Using PET-OMat-S as implemented in UPET 0.3.1, the shear modulus, bulk modulus, longitudinal speed of sound and Debye temperature were computed for 14 crystals that contain boron. The table summarizes these values.

| crystal | structure | shear modulus (GPa) | bulk modulus (GPa) | longitudinal speed of sound (km/s) | elastic Debye temperature (K) |
|---|---|---|---|---|---|
| AlInB4N6 | P3m1 | 176.3 | 241 | 10.22 | 1015.54 |
| Ta5SiB2 | I4/mcm | 174.0 | 244 | 5.83 | 479.55 |
| NbCoB | P-62m | 137.0 | 249 | 7.28 | 609.85 |
| MnFe3Co4B4 | Amm2 | 126.2 | 208 | 6.91 | 640.57 |
| AlBO3 | R-3c | 125.7 | 200 | 10.24 | 983.47 |
| Nb4BP2N | P-6m2 | 101.5 | 201 | 7.03 | 532.19 |
| GaB3P4 | P-43m | 97.4 | 128 | 8.72 | 733.63 |
| ScBO3 | R-3c | 77.9 | 158 | 8.83 | 735.92 |
| Sc3SnB | Pm-3m | 68.8 | 88 | 6.44 | 479.79 |
| GaIn2B2P5 | R3m | 40.0 | 79 | 5.64 | 385.30 |
| Ga4B3Sb7 | R3m | 33.7 | 58 | 4.30 | 279.05 |
| Al2InBAs4 | P3m1 | 33.5 | 67 | 5.04 | 323.69 |
| InAg2BSe4 | I-4 | 17.4 | 54 | 3.69 | 203.43 |
| Na3BSeS2 | C2/c | 10.7 | 16 | 3.58 | 249.32 |

As a rule, though not without exceptions, the crystals whose longitudinal speed of sound is higher are also those whose Debye temperature is higher. A case that does not fit is that of NbCoB and MnFe3Co4B4. The longitudinal speed of sound is 7.28 km/s for NbCoB and 6.91 km/s for MnFe3Co4B4, and the Debye temperature is 609.85 K and 640.57 K, so the crystal with the higher longitudinal speed of sound here has the lower Debye temperature. The highest longitudinal speed of sound in the table belongs to AlBO3 (10.24 km/s), while Na3BSeS2 has the lowest (3.58 km/s).